The maximum shift of a host atom, density of states near the Fermi level and defect formation energy of 20 point defects in crystals that contain nickel have been calculated with PBEsol, using the unnamed plane-wave code. The results are collected in the following table.

```
crystal	crystal structure	defect	max. shift of a host atom (Å)	DOS within 0.4 eV of the Fermi level (states/eV per atom)	defect formation energy (eV)
ZnNi2Ge	Heusler	Ni vacancy, cell of 31 atoms	0.144	0.5	0.3
NiSi2	I4/mcm	Ni-on-Si antisite, +0.8% biaxial strain in the (001) plane, cell of 24 atoms	0.181	0.3	0.6
ZrZn3Ni2	P6/mmm	Zr vacancy, cell of 35 atoms	0.087	0.6	4.4
CoNi3MoSi7	R3m	Mo-on-Si antisite (site 7 of 7), cell of 36 atoms	0.108	0.5	1.3
TiCo2NiSi5	Imm2	Ti vacancy, cell of 35 atoms	0.168	0.4	2.9
CoNi2RuGe4	Pm	Co vacancy (site 1 of 2), cell of 31 atoms	0.223	0.4	0.9
CoNiPtSi3	R3m	Pt-on-Ni antisite, cell of 24 atoms	0.158	0.5	0.1
NiTe	NiAs type	H interstitial, cell of 33 atoms	0.352	0.6	0.9
Ni3RuSi8	Pm-3m	Si vacancy, cell of 23 atoms	0.046	0.3	2.0
Al6CoNiCu2	P3m1	Al vacancy (next to 3 Cu and 3 Ni), cell of 29 atoms	0.078	0.3	2.3
Mn2Ni3Pt3	P4mm	Ni-on-Pt antisite (next to 4 Mn, 4 Ni and 4 Pt), cell of 32 atoms	0.056	0.9	0.4
Co3NiSi8	R-3m	Co vacancy (site 2 of 2), cell of 35 atoms	0.062	0.2	2.7
ScNi2	cubic Laves	Sc-on-Ni antisite, cell of 24 atoms	0.131	0.8	3.0
Al2CoNi	P2_1	Ni-on-Co antisite, cell of 32 atoms	0.020	0.7	-0.4
FeNiP	P-62m	Ni-on-Fe antisite, cell of 27 atoms	0.058	0.6	-0.1
La2Ni2Sn	P4/mbm	Ni vacancy, cell of 29 atoms	0.179	0.7	0.4
LiNiP2O7	C2	P vacancy, cell of 32 atoms	1.490	0.2	10.1
ThNi2	cubic Laves	Th vacancy, cell of 23 atoms	0.623	0.7	-0.9
CaAl2Ni3	P6/mmm	Ni vacancy, cell of 35 atoms	0.161	0.5	1.6
NiB	Cmcm	B vacancy, cell of 23 atoms	0.089	0.4	0.3
```

Of all entries, the P vacancy in LiNiP2O7 has the largest maximum shift of a host atom, at 1.490 Å, while the Ni-on-Co antisite in Al2CoNi has the smallest, at 0.020 Å. The values show no evident connection between the maximum shift of a host atom and the density of states near the Fermi level. For the Ni-on-Si antisite in NiSi2 and the Ni vacancy in La2Ni2Sn, the maximum shifts of a host atom of 0.181 Å and 0.179 Å are close, whereas the densities of states near the Fermi level, 0.3 states/eV per atom and 0.7 states/eV per atom, are not. Only neutral defects are treated, and the energies are stated for exchange of atoms with the pure elements.